### Calculated mean nearest-neighbour distance and energy above the bulk of sheets that contain sulfur

In the table, 10 sheets that contain sulfur are listed together with their mean nearest-neighbour distance and energy above the bulk, obtained from PET-MAD-S 1.6+D3(BJ) calculations performed in UPET 0.3.1.

```
crystal             form  mean nearest-neighbour distance (Å)  energy above the bulk (J/m²)
Cu2WSe2S2       2 layers                                 2.29                         0.403
NbReMo2S8   single layer                                 2.40                         0.476
ScAuSeS         2 layers                                 2.48                         0.418
Hf3TiS8         2 layers                                 2.48                         0.395
Ge2SnSe3S3  single layer                                 2.50                         0.325
ZrSnS4          3 layers                                 2.57                         0.337
Hf2Se3S         2 layers                                 2.60                         0.345
ZrSeS           3 layers                                 2.61                         0.359
ZrHf3Se7S       2 layers                                 2.63                         0.337
SnSeS           5 layers                                 2.63                         0.317
```

When the crystals are compared in pairs, the one with the higher energy above the bulk usually has the smaller mean nearest-neighbour distance. Compare ZrSeS and Ge2SnSe3S3: the energy above the bulk is higher for ZrSeS (0.359 J/m² against 0.325 J/m²), whereas the mean nearest-neighbour distance of ZrSeS is larger (2.61 Å against 2.50 Å). This does not follow the tendency.